**Volumes per atom of crystals of space group Cm**

Below are volumes per atom of 12 crystals of space group Cm. We calculated them with VASP 6.6.1 at the PBEsol level. The mean atomic mass is not a calculated result. It follows from the formula.

```
crystal	mean atomic mass (u)	volume per atom (Å³)
CdGeAs2	83.72	25.7
BiSbTe2S	123.60	29.9
MgZnCd2Hg2O6	67.64	15.1
Ta2Nb2Sb3As4P	103.64	19.0
Si5GeSnC5	32.65	12.7
Si2Ge7Sn3	76.73	24.9
In4AsN3	72.03	18.2
NaLaZr2O6	44.03	13.9
AlIn3P4	61.92	24.0
GeSn5	111.03	32.8
Al5SbAs4	55.64	24.1
MgCd5S6	64.89	24.4
```

The largest volume per atom in the table belongs to GeSn5, at 32.8 Å³. The smallest belongs to Si5GeSnC5, at 12.7 Å³. Where the mean atomic mass is higher, the volume per atom is usually larger too. The tendency does not hold for MgZnCd2Hg2O6 compared with Al5SbAs4. MgZnCd2Hg2O6 has the higher mean atomic mass, 67.64 u against 55.64 u. Its volume per atom of 15.1 Å³ is still smaller than the 24.1 Å³ of Al5SbAs4.